### Calculated gap between filled and empty levels and maximum atomic spin moment for point defects in crystals that contain titanium

Listed below are 6 point defects in crystals that contain titanium together with their gap between filled and empty levels and maximum atomic spin moment. The values come from AM05 calculations performed in SIESTA. Before these calculations, all structures were relaxed with r2SCAN.

```
crystal,crystal structure,defect,gap between filled and empty levels (eV),max. spin moment of an atom (μB)
TiZnO3,R-3,"Zn vacancy, cell of 39 atoms",0.00,0.1
Li2TiO3,C2/c,"Li-on-Ti antisite, cell of 36 atoms",0.00,0.6
HfTiO4,P-42_1m,"N-doped, cell of 24 atoms",0.33,0.7
La2Ti2O7,Cmc2_1,"V-doped, cell of 44 atoms",0.34,0.8
Ti2GaCuO6,R3,"Pd-doped, cell of 40 atoms",0.00,0.7
TiVO3,R3c,"Mg-doped, cell of 40 atoms",0.26,1.9
```

The maximum atomic spin moments and gaps between filled and empty levels broadly follow each other: where the maximum atomic spin moment is larger, the gap between filled and empty levels is mostly larger too. One departure concerns Mg-doped TiVO3 and N-doped HfTiO4. The maximum atomic spin moment is 1.9 μB for Mg-doped TiVO3 and 0.7 μB for N-doped HfTiO4, while the gap between filled and empty levels is 0.26 eV and 0.33 eV respectively, so the gap between filled and empty levels of Mg-doped TiVO3 is smaller despite the larger maximum atomic spin moment.